The table below gives ionisation energy and band gap for 13 films with (11-20) faces, all calculated with MS2 using VASP. Structure relaxation was done earlier with PBEsol, and I kept those structures here.

```
crystal,crystal structure,film,ionisation energy (eV),band gap (eV)
AlBBiAs(11-20),R3m,5.9 Å,4.532,0.18
AlIn4AsP4(11-20),R3m,6.2 Å,5.429,0.72
AlGaInP3(11-20),P3m1,5.9 Å,5.678,0.75
Sn2SeS(11-20),R-3m,8.3 Å,4.630,0.82
Al2GaP2N(11-20),P3m1,5.5 Å,5.511,0.89
TiSiC2(11-20),P3m1,9.7 Å,4.308,1.14
AlSb(11-20),wurtzite,10.9 Å,5.226,1.35
InAlSb2(11-20),R3m,4.5 Å,5.147,1.44
AlGaPN(11-20),P3m1,5.2 Å,5.516,1.58
SiGe(11-20),P3m1,"7.9 Å, H-capped",4.882,1.59
Pb5SeS4(11-20),R-3m,4.2 Å,4.930,1.89
AlBN2(11-20),P3m1,5.7 Å,5.129,2.53
MgAlGaO4(11-20),R3m,6.3 Å,6.293,2.88
```

The largest band gap in the table belongs to MgAlGaO4(11-20) (2.88 eV), the smallest to AlBBiAs(11-20) (0.18 eV). Band gap does not follow ionisation energy in any obvious way in these data. With almost equal ionisation energies, 5.147 eV for InAlSb2(11-20) and 5.129 eV for AlBN2(11-20), the two still differ clearly in band gap: 1.44 eV against 2.53 eV.